Work function and density of states near the Fermi level of films with (100) faces, calculated values

This entry collects the work function and density of states near the Fermi level of 9 films with (100) faces. The values are results of PBEsol calculations performed with SIESTA 5.4.2. Before these calculations, the structures were relaxed with a different method, PBE.

```json
[
  {"crystal": "LaNiBN(100)", "crystal structure": "P4/nmm", "film": "7.5 Å", "work function (eV)": 2.68, "DOS within 0.2 eV of the Fermi level (states/eV per atom)": 0.5},
  {"crystal": "Hf2Ag(100)", "crystal structure": "I4/mmm", "film": "4.8 Å", "work function (eV)": 3.30, "DOS within 0.2 eV of the Fermi level (states/eV per atom)": 1.3},
  {"crystal": "GaBi(100)", "crystal structure": "P4/nmm", "film": "4.7 Å", "work function (eV)": 3.97, "DOS within 0.2 eV of the Fermi level (states/eV per atom)": 0.3},
  {"crystal": "WMoN2(100)", "crystal structure": "Imm2", "film": "4.3 Å", "work function (eV)": 4.03, "DOS within 0.2 eV of the Fermi level (states/eV per atom)": 0.7},
  {"crystal": "ZnNiSn8(100)", "crystal structure": "C222", "film": "12.9 Å", "work function (eV)": 4.05, "DOS within 0.2 eV of the Fermi level (states/eV per atom)": 0.5},
  {"crystal": "Al3Ga(100)", "crystal structure": "P2_1/m", "film": "19.9 Å", "work function (eV)": 4.11, "DOS within 0.2 eV of the Fermi level (states/eV per atom)": 0.4},
  {"crystal": "ZrNiGe2(100)", "crystal structure": "Pmn2_1", "film": "3.9 Å", "work function (eV)": 4.36, "DOS within 0.2 eV of the Fermi level (states/eV per atom)": 0.6},
  {"crystal": "Co2NiSi6(100)", "crystal structure": "Immm", "film": "5.7 Å", "work function (eV)": 4.80, "DOS within 0.2 eV of the Fermi level (states/eV per atom)": 0.5},
  {"crystal": "NiPt(100)", "crystal structure": "C2/m", "film": "13.1 Å", "work function (eV)": 5.37, "DOS within 0.2 eV of the Fermi level (states/eV per atom)": 1.7}
]
```

At the upper end of the range in density of states near the Fermi level stands NiPt(100), with 1.7 states/eV per atom. At the lower end stands GaBi(100), with 0.3 states/eV per atom. The values of the density of states near the Fermi level and those of the work function vary independently of one another, as far as this table shows.